Screening results: maximum gap near the Fermi level, maximum shift of a host atom and defect formation energy for copper interstitials

Here are 11 copper interstitials with their maximum gap near the Fermi level, maximum shift of a host atom and defect formation energy. Every value was computed with rev-vdW-DF2, and the runs were done in VASP 6.6.1.

```
crystal	crystal structure	defect	max. gap near the Fermi level (eV)	max. shift of a host atom (Å)	defect formation energy (eV)
Sc2Ge2Te5	P-3m1	Cu interstitial, cell of 37 atoms	0.56	0.071	0.665
WO2	P6_3/mmc	Cu interstitial, cell of 25 atoms	1.02	0.839	2.985
WMoSe2S2	P3m1	Cu interstitial, cell of 25 atoms	0.54	0.171	1.200
WMoS4	Pmma	Cu interstitial, cell of 25 atoms	0.56	0.182	1.558
HfSnSe4	P-3m1	Cu interstitial, cell of 25 atoms	0.25	0.213	0.314
WMo3Se7S	P3m1	Cu interstitial, cell of 37 atoms	0.40	0.155	1.445
MgCl2	CdI2 type	Cu interstitial, cell of 28 atoms	2.14	0.120	4.048
MoS2	P6_3/mmc	Cu interstitial, cell of 25 atoms	0.57	0.183	1.383
WS2	P6_3/mmc	Cu interstitial, cell of 25 atoms	0.68	0.180	1.759
PbBi2Te4	R-3m	Cu interstitial, cell of 29 atoms	0.47	0.335	0.933
SnPb2O3	P2_1/m	Cu interstitial, cell of 25 atoms	0.31	0.207	2.043
```

The largest maximum shift of a host atom belongs to the Cu interstitial in WO2 and the smallest maximum shift of a host atom to the Cu interstitial in Sc2Ge2Te5, with 0.839 Å and 0.071 Å respectively. In this table, the maximum shift of a host atom and the maximum gap near the Fermi level show no clear relation to each other. We consider neutral defects only, with energies given for atoms exchanged with the pure elements.